The following table gives Fermi velocity, mean nearest-neighbour distance, density of states near the Fermi level and density for 6 elemental crystals. The values were obtained with PW91, as implemented in GPAW.

| crystal | mean Fermi velocity (×10⁵ m/s) | mean nearest-neighbour distance (Å) | DOS within 0.2 eV of the Fermi level (states/eV per atom) | density (g/cm³) |
|---|---|---|---|---|
| Ni (bcc) | 2.7 | 2.42 | 1.645 | 8.9 |
| Ta (fcc) | 5.5 | 2.99 | 1.238 | 16.0 |
| Ir (fcc) | 7.7 | 2.74 | 0.948 | 22.0 |
| Y (hcp) | 2.9 | 3.52 | 1.929 | 4.5 |
| Lu (hcp) | 3.1 | 3.39 | 1.684 | 10.1 |
| Fe (fcc) | 3.8 | 2.47 | 1.479 | 8.7 |

The density and the density of states near the Fermi level tend to run in opposite directions: a higher density usually comes with a lower density of states near the Fermi level. The tendency fails for Lu and Fe. Although Lu has the higher density, 10.1 g/cm³ against 8.7 g/cm³, its density of states near the Fermi level of 1.684 states/eV per atom is higher than the 1.479 states/eV per atom of Fe. The 3 crystals that have the fcc structure have a mean density of 15.6 g/cm³. For the others, the mean is 7.8 g/cm³. Ir shows the highest density in the table, 22.0 g/cm³, while Y shows the lowest, 4.5 g/cm³.